### Crystals that contain gallium: calculated band gaps

We used the unnamed code with r2SCAN to calculate the band gaps of 6 crystals that contain gallium, and the table summarizes what came out. The mean atomic mass is not a result of the calculations but follows directly from the formula.

```
crystal  structure  band gap (eV)  mean atomic mass (u)
GaP       wurtzite           1.74                    50
Ga3Sb       I4/mmm           0.00                    83
GaSe         P-6m2           1.59                    74
Ga2C3        P-3m1           0.00                    35
GaInP2       P-4m2           1.36                    62
GaN           P2_1           2.22                    42
```

No consistent trend links the band gap to the mean atomic mass in these data.